## Crystals of space group C2/m: Fermi velocity and density of states near the Fermi level

For 10 crystals of space group C2/m, the Fermi velocity and density of states near the Fermi level given here were calculated with LDA, using GPAW 26.7.0. All structures used here had first been relaxed with PBE. The column for mean atomic mass needs no calculation, since it follows from the chemical formula.

```
crystal  mean Fermi velocity (×10⁵ m/s)  mean atomic mass (u)  DOS within 0.2 eV of the Fermi level (states/eV per atom)
Al3Cu                            10.982                 36.12                                                       0.34
Al3Ag                            11.167                 47.20                                                       0.35
FeNi3                             2.448                 57.98                                                       1.25
Al3Ir                             5.825                 68.29                                                       0.31
Al3Pt                             7.976                 69.01                                                       0.33
CoRh                              2.573                 80.92                                                       1.76
RhRu                              5.013                101.99                                                       1.18
InSb                             10.083                118.29                                                       0.58
FeAu3                             3.518                161.69                                                       0.79
PtIr                              3.849                193.65                                                       1.30
```

- At 11.167 ×10⁵ m/s, the Fermi velocity of Al3Ag is the highest listed here. The lowest value, 2.448 ×10⁵ m/s, is that of FeNi3.
- In general, the density of states near the Fermi level tends to be lower where the Fermi velocity is higher, though not in every case.
- For Al3Ag (Fermi velocity 11.167 ×10⁵ m/s, density of states near the Fermi level 0.35 states/eV per atom) and Al3Ir (Fermi velocity 5.825 ×10⁵ m/s, density of states near the Fermi level 0.31 states/eV per atom), the tendency fails: the higher Fermi velocity belongs to Al3Ag, yet its density of states near the Fermi level is higher.
- For the 4 crystals in the table that contain aluminium, the mean Fermi velocity comes to 8.988 ×10⁵ m/s. The remaining crystals have a mean of 4.581 ×10⁵ m/s.